The table lists 9 crystals that contain tin together with their band gaps, calculated with PBE in CP2K. The structures used here are those obtained earlier by relaxation with PBEsol. The mean atomic mass is determined by the formula alone and requires no calculation.

```
crystal              band gap (eV)  mean atomic mass (u)
Mg4GeSnO8 (P3m1)               2.7                 29.75
SnC (P3m1)                     1.7                 65.36
Si3Ge2Sn3C4 (Cm)               0.0                 52.81
Ru2Ge3SnO9 (P4/mmm)            0.0                 45.52
ScNbSn2O6 (P4/mmm)             1.1                 47.13
Ge9Sn (R3m)                    0.0                 77.24
Hf3SnO8 (P3m1)                 4.0                 65.18
Hf2NbSnO8 (Amm2)               0.0                 58.05
PtSnS4 (Imma)                  0.8                 73.67
```

For the crystals in the table, the mean atomic mass does not follow the band gap in any evident way.